### Results for point defects in crystals that contain nitrogen: gap between filled and empty levels and maximum atomic spin moment

The table covers 12 point defects in crystals that contain nitrogen. Their gap between filled and empty levels and maximum atomic spin moment were obtained from calculations with PBE+D3 in SIESTA 5.4.2. Structure relaxation was done separately, with PBE, before these calculations.

```
crystal	crystal structure	defect	gap between filled and empty levels (eV)	max. spin moment of an atom (μB)
AlGa2N3	P3m1	Al vacancy (site 2 of 2), cell of 35 atoms	0.00	0.60
NaLiSi2Ge2N6	Cm	8.33% C	0.87	0.73
ZnAl6SnN8	Pm	O-doped, cell of 32 atoms	0.00	0.29
Ga3InN4	Amm2	In vacancy, −0.5% biaxial strain in the (010) plane, cell of 31 atoms	0.09	0.62
Si5GeN8	Pm	C-doped, cell of 28 atoms	0.44	0.55
AlGa4InN6	P3m1	Ga interstitial, cell of 37 atoms	0.08	0.27
GaIn2N3	P3m1	In vacancy (site 3 of 4), cell of 35 atoms	0.00	0.72
Ge2SiN4	I-42d	Bi-doped, cell of 28 atoms	0.00	0.18
LiZnN	half-Heusler	N interstitial, cell of 49 atoms	0.00	0.43
BN	wurtzite	H interstitial, cell of 37 atoms	1.23	0.30
MgSiN2	Pna2_1	N vacancy (site 1 of 2), cell of 31 atoms	0.46	0.26
GaInN2	P3m1	Ga vacancy (site 2 of 2), cell of 31 atoms	0.00	0.63
```

Of all entries, the maximum atomic spin moment is largest for NaLiSi2Ge2N6 with 8.33% C, at 0.73 μB, and smallest for Bi-doped Ge2SiN4, at 0.18 μB. The maximum atomic spin moment does not follow the gap between filled and empty levels in any clear way.